# Crystals of two elements, calculated formation energy and elastic constant C44

The table lists formation energy and elastic constant C44 for 8 crystals of two elements, calculated with PBEsol in VASP 6.6.1.

| crystal | structure | formation energy (eV/atom) | C44 (GPa) |
|---|---|---|---|
| CdPt7 | Fm-3m | -0.114 | 88.08 |
| AlAu3 | Cu3Au type | -0.219 | 33.97 |
| LiTl | CsCl type | -0.258 | 27.42 |
| Ti3Ga | P6_3/mmc | -0.357 | 60.53 |
| Be5Pt | F-43m | -0.481 | 163.32 |
| HfRh3 | Cu3Au type | -0.756 | 170.80 |
| BeSe | wurtzite | -0.796 | 43.95 |
| CdO | zinc blende | -1.013 | 28.46 |

The elastic constant C44 and the formation energy show no clear relation in this table. CdPt7 has the highest formation energy in the table, -0.114 eV/atom. The lowest formation energy, -1.013 eV/atom, belongs to CdO.